This table holds the density of states near the Fermi level, work function and mean nearest-neighbour distance of 7 films with (11-20) faces that contain selenium, calculated with PBEsol in the unnamed plane-wave code.

```
crystal           crystal structure                    film  DOS within 0.2 eV of the Fermi level (states/eV per atom)  work function (eV)  mean nearest-neighbour distance (Å)
Ti2SeS(11-20)                 P-6m2                   9.8 Å                                                      0.822                3.82                               2.4178
TiSe(11-20)                       –  8 Å, Se at the surface                                                      0.826                3.81                               2.4876
Mn2TeSe(11-20)                  R3m                   8.5 Å                                                      0.489                4.82                               2.5198
Ti5Te2Se3(11-20)                  –  8 Å, Te at the surface                                                      0.912                4.09                               2.5208
TiSnSe(11-20)                  P3m1                   5.0 Å                                                      0.942                4.15                               2.5661
TaPbSe2(11-20)                P-6m2                   5.1 Å                                                      0.570                4.47                               2.6431
SnTeSe(11-20)                  P3m1                  10.3 Å                                                      0.450                4.83                               2.7415
```

As a rule in this table, a larger work function goes together with a lower density of states near the Fermi level. An exception is TiSnSe(11-20): its work function is larger than that of Ti2SeS(11-20) (4.15 eV against 3.82 eV), yet its density of states near the Fermi level is higher (0.942 states/eV per atom against 0.822 states/eV per atom).

I get the highest density of states near the Fermi level for TiSnSe(11-20), at 0.942 states/eV per atom, and the lowest density of states near the Fermi level for SnTeSe(11-20), at 0.450 states/eV per atom. Taking only the 4 crystals that contain titanium, I get a mean density of states near the Fermi level of 0.875 states/eV per atom, against 0.503 states/eV per atom for all other entries.